This table lists the Debye temperature, longitudinal speed of sound and minimum optical phonon frequency of 13 crystals that contain phosphorus, as calculated with PBE in SIESTA.

```
crystal              elastic Debye temperature (K)  longitudinal speed of sound (km/s)  min. optical phonon at Γ (cm⁻¹)
WP (WC type)                                   459                               5.919                              389
Co2P (antifluorite)                            564                               7.168                              295
Al2PN (P3m1)                                   611                               8.249                              144
Al4As3P (I-42m)                                415                               6.203                              105
Ca3P4 (Fdd2)                                   405                               5.939                               99
Al3As2P (I-4m2)                                425                               6.352                               93
CuSnP2 (I-42d)                                 250                               4.600                               87
AlInP2 (R3m)                                   375                               5.793                               78
Ga2AsP (P-4m2)                                 373                               5.415                               71
In4As3P (I-42m)                                245                               4.083                               54
SrCdPCl (Pmm2)                                 212                               3.745                               53
AlGa2SbP2 (P3m1)                               343                               5.266                               49
NaCdP (P6_3mc)                                 215                               3.596                               22
```

With 8.249 km/s, Al2PN has the highest longitudinal speed of sound listed, while NaCdP has the lowest at 3.596 km/s. Crystals with a higher Debye temperature mostly have a higher longitudinal speed of sound as well. Against the tendency, WP has a higher Debye temperature than Al4As3P (459 K against 415 K) and still a longitudinal speed of sound that is lower, 5.919 km/s against 6.203 km/s. The 5 crystals that contain aluminium have a mean longitudinal speed of sound of 6.373 km/s, the others one of 5.058 km/s.